Minimum direct gaps of crystals that contain magnesium

Below are 7 crystals that contain magnesium. The minimum direct gaps shown for them are optB88-vdW results from SIESTA. The atoms were not relaxed in these runs. That step had been done before, with PBEsol. The mean atomic mass is given by the composition. The calculations do not produce it.

```
crystal      structure  mean atomic mass (u)  minimum direct gap (eV)
ScAlMgO4           R3m                 22.89                     4.59
MgZnAl4O8        F-43m                 23.26                     4.71
MgZnSi2O6           Cm                 24.18                     3.77
Mg2SiSnN4          I-4                 31.43                     2.68
MgGa3InCdO8        R3m                 42.05                     1.99
MgZn2SeS2         P3m1                 49.69                     2.02
MgSe          wurtzite                 51.64                     2.85
```

Put the minimum direct gap next to the mean atomic mass. Where the minimum direct gap is larger, the mean atomic mass is mostly lower. Compare MgSe with MgGa3InCdO8. The minimum direct gap is 2.85 eV for MgSe and 1.99 eV for MgGa3InCdO8. The mean atomic mass is 51.64 u for MgSe and 42.05 u for MgGa3InCdO8. So here the trend breaks, since the mean atomic mass of MgSe is higher. MgZnAl4O8 has the largest minimum direct gap here, 4.71 eV. MgGa3InCdO8 has the smallest, 1.99 eV.